**Maximum atomic spin moment and maximum gap near the Fermi level computed for point defects in crystals that contain oxygen**

For 13 point defects in crystals that contain oxygen, maximum atomic spin moment and maximum gap near the Fermi level were computed at the HSE06 level with VASP, as listed below. Structures were relaxed beforehand with r2SCAN.

| crystal | crystal structure | defect | max. spin moment of an atom (μB) | max. gap near the Fermi level (eV) |
|---|---|---|---|---|
| CrGaO3 | R3c | 25% Ge | 3.2 | 3.866 |
| WO3 | P6/mmm | 11.1% Mn | 2.8 | 0.930 |
| MgO | rock salt | Ti-doped, cell of 54 atoms | 1.6 | 4.520 |
| LaYH6O6 | P-6 | H vacancy (site 2 of 2), cell of 27 atoms | 0.7 | 2.817 |
| LiNbO3 | R3c | Y-doped, cell of 40 atoms | 0.7 | 2.271 |
| Zr3TiO8 | P-43m | 12.5% N | 0.5 | 3.348 |
| LaGaS2O | Pbcm | P-doped, cell of 40 atoms | 0.3 | 1.834 |
| GeO2 | Pbcn | In-doped, cell of 24 atoms | 0.3 | 2.977 |
| TiO2 | I4_1/amd | La-doped, cell of 30 atoms | 0.2 | 2.532 |
| Zr3HfO8 | P-4m2 | 16.7% Y | 0.1 | 5.458 |
| Sr3AlO4F | I4/mcm | K-doped, cell of 36 atoms | 0.1 | 5.514 |
| AlGaCu2O4 | P-3m1 | 12.5% Mg | 0.1 | 1.909 |
| Tl2O | – | Tl vacancy, sheet, cell of 35 atoms | 0.1 | 1.194 |

The maximum gap near the Fermi level and the maximum atomic spin moment do not follow each other in any clear way here. K-doped Sr3AlO4F has the largest maximum gap near the Fermi level in the table, 5.514 eV, and WO3 with 11.1% Mn the smallest, 0.930 eV.